This table holds the volume per atom, maximum atomic spin moment and formation energy for 18 crystals that contain gallium. None of it is measured: the numbers were computed with PBE+U, using VASP 6.6.1.

```
crystal       structure  volume per atom (Å³)  max. spin moment of an atom (μB)  formation energy (eV/atom)
Gd5Ga2P            Amm2                 26.08                              7.07                       -0.66
Gd3Ga4Cu4            Cm                 19.21                              6.98                       -0.37
GdAl4Ga          P6_322                 18.97                              6.96                       -0.25
GdGa4Co            Cmcm                 17.48                              6.91                       -0.48
GdGaB4             Cmmm                 10.84                              6.87                       -0.26
Eu3Ga2Co6         Im-3m                 17.04                              6.80                        0.01
Eu10AlGa3Ru6         R3                 25.40                              6.78                       -0.03
Ba4EuGa5Pb         Amm2                 30.88                              6.77                       -0.50
Na3Eu3GaAs4      P6_3mc                 27.50                              6.75                       -0.83
EuGaRh2        P6_3/mmc                 18.53                              6.72                       -0.59
K2Mn3GaO8          C2/m                 13.02                              3.96                       -1.83
CrGaFeO4           Imma                 11.10                              3.71                       -2.12
CaCr2Ga2O7         C2/c                 14.45                              2.94                       -2.33
CsGaCoF6           Imma                 16.11                              2.79                       -2.85
Li4V3GaO8          C2/m                  9.40                              1.86                       -2.44
GaNiCuF6           P321                 12.05                              1.83                       -2.29
AlGaNi3O6            Cm                 11.10                              1.78                       -1.75
Ga2Ni2Sb2O9        Pbam                 13.58                              1.64                       -1.65
```

There is a rough trend in the table: a higher formation energy mostly comes with a larger maximum atomic spin moment. Take Eu10AlGa3Ru6 (formation energy -0.03 eV/atom, maximum atomic spin moment 6.78 μB) and Gd5Ga2P (formation energy -0.66 eV/atom, maximum atomic spin moment 7.07 μB). The first has the higher formation energy, but its maximum atomic spin moment is smaller, which goes against the trend.

These results do not show whether all the crystals here can be made. Some of them exist only on paper.